### The Debye temperature and shear modulus of crystals of space group P-4m2

The 11 crystals of space group P-4m2 in the table below are compared by their Debye temperature and shear modulus. Every entry is a calculated value, obtained with PET-MAD-S 1.6 as implemented in UPET.

| crystal | elastic Debye temperature (K) | shear modulus (GPa) |
|---|---|---|
| InBN2 | 612.54 | 100.6 |
| YAlN2 | 434.99 | 41.6 |
| Co2NCl | 347.03 | 32.0 |
| AlInAs2 | 289.72 | 31.3 |
| SrCa3Hg2Sn2 | 257.38 | 35.3 |
| Al4Bi3As | 243.04 | 29.3 |
| InAlSb2 | 222.29 | 22.5 |
| In4Sb3P | 212.40 | 22.8 |
| Al3Ga3Ag2 | 184.62 | 12.3 |
| MgHgSe2 | 182.50 | 15.6 |
| RbK3Bi8 | 121.36 | 10.3 |

Broadly speaking, shear modulus and Debye temperature increase together in this table. The tendency does not hold everywhere. For SrCa3Hg2Sn2, the shear modulus is 35.3 GPa, above the 32.0 GPa of Co2NCl, but the Debye temperature of SrCa3Hg2Sn2, 257.38 K, is lower than that of Co2NCl, 347.03 K. Separating out the 3 crystals that contain nitrogen gives an average Debye temperature of 464.85 K for this group and 214.16 K for all others. The spread in Debye temperature is bounded by RbK3Bi8, at 121.36 K, and InBN2, at 612.54 K.